The table that follows reports the effective hole mass and band gap of 12 crystals that contain tellurium, each calculated with MS2 in VASP. All structures had previously been relaxed with PBEsol, a different method from the one used for the properties.

```json
[
  {"crystal": "Ge6Te5S", "structure": "P1", "hole mass (mₑ)": 0.147, "band gap (eV)": 0.44},
  {"crystal": "Mg4TeSeS2", "structure": "R3m", "hole mass (mₑ)": 0.503, "band gap (eV)": 1.91},
  {"crystal": "MgAg2SiTe4", "structure": "I-4", "hole mass (mₑ)": 0.326, "band gap (eV)": 1.25},
  {"crystal": "K2YTe2F", "structure": "Cmmm", "hole mass (mₑ)": 0.568, "band gap (eV)": 1.24},
  {"crystal": "Ba2LaAg5Te6", "structure": "C2/m", "hole mass (mₑ)": 0.380, "band gap (eV)": 0.87},
  {"crystal": "Na2Ag2TeSe", "structure": "P4mm", "hole mass (mₑ)": 0.208, "band gap (eV)": 0.43},
  {"crystal": "Rb2YTe2F", "structure": "Cmmm", "hole mass (mₑ)": 0.545, "band gap (eV)": 1.08},
  {"crystal": "GePb4Te4Se", "structure": "R3m", "hole mass (mₑ)": 0.171, "band gap (eV)": 0.48},
  {"crystal": "Na2Ag2TeSe", "structure": "P4/nmm", "hole mass (mₑ)": 0.207, "band gap (eV)": 0.41},
  {"crystal": "Li2YTe2F", "structure": "Cmmm", "hole mass (mₑ)": 0.472, "band gap (eV)": 0.73},
  {"crystal": "LiGaTeS", "structure": "R3m", "hole mass (mₑ)": 0.332, "band gap (eV)": 1.71},
  {"crystal": "NaAgTe", "structure": "P4/nmm", "hole mass (mₑ)": 0.242, "band gap (eV)": 0.73}
]
```

There is a broad tendency for the band gap to be larger in crystals whose effective hole mass is larger. An exception is Rb2YTe2F: its effective hole mass is larger than that of LiGaTeS (0.545 mₑ against 0.332 mₑ), yet its band gap is smaller (1.08 eV against 1.71 eV). The mean effective hole mass is 0.528 mₑ among the 3 crystals that contain fluorine and 0.280 mₑ among the rest.